### Tabulated effective electron mass and band gap of crystals of two elements

The table below lists the effective electron mass and band gap of 7 crystals of two elements, calculated with BLYP in VASP. The structures were taken from an earlier relaxation with PBEsol. Unlike the other columns, the mean atomic mass is obtained from the formula rather than from the calculations.

| crystal | structure | electron mass (mₑ) | band gap (eV) | mean atomic mass (u) |
|---|---|---|---|---|
| ZrO2 | P2_1/c | 1.5 | 3.7 | 41.07 |
| Nb2O5 | C2/c | 1.2 | 2.6 | 37.97 |
| P2S5 | Fdd2 | 0.6 | 1.5 | 31.75 |
| P2O5 | Fdd2 | 0.6 | 5.5 | 20.28 |
| P2Se5 | Fdd2 | 0.5 | 0.5 | 65.26 |
| Ga2O3 | R-3c | 0.2 | 2.8 | 37.49 |
| In2O3 | R-3c | 0.2 | 1.3 | 55.53 |

Crystals with a higher mean atomic mass tend to have a smaller band gap. ZrO2 and P2S5 run against this tendency. ZrO2 has the higher mean atomic mass of the two (41.07 u and 31.75 u), while its band gap is larger (3.7 eV and 1.5 eV). The band gaps from BLYP usually underestimate the measured ones.